### Crystals that contain lutetium: calculated minimum direct gap, effective electron mass, density and mean nearest-neighbour distance

The values in the table were obtained from PBE+D3(BJ) calculations in CP2K and cover the minimum direct gap, effective electron mass, density and mean nearest-neighbour distance of 7 crystals that contain lutetium.

| crystal | minimum direct gap (eV) | electron mass (mₑ) | density (g/cm³) | mean nearest-neighbour distance (Å) |
|---|---|---|---|---|
| LuAgPF (R3m) | 0.848 | 1.13 | 8.346 | 2.45 |
| LuAgNF (R3m) | 0.969 | 0.42 | 8.649 | 2.31 |
| Lu2AlGaO6 (C2/m) | 3.524 | 0.37 | 8.096 | 1.99 |
| LuAl2GaO6 (R3) | 4.198 | 0.36 | 6.498 | 1.94 |
| CsLuS2O8 (C2/m) | 5.593 | 0.73 | 3.772 | 1.70 |
| LuBO3 (R-3c) | 5.550 | 0.47 | 6.805 | 1.56 |
| CsLuC2O6 (C2/c) | 4.598 | 1.06 | 4.606 | 1.56 |

Crystals with a larger minimum direct gap mostly had a smaller mean nearest-neighbour distance. The tendency did not hold for CsLuS2O8 and CsLuC2O6. Although the minimum direct gap of CsLuS2O8 was larger (5.593 eV, compared with 4.598 eV), its mean nearest-neighbour distance came out larger (1.70 Å, compared with 1.56 Å).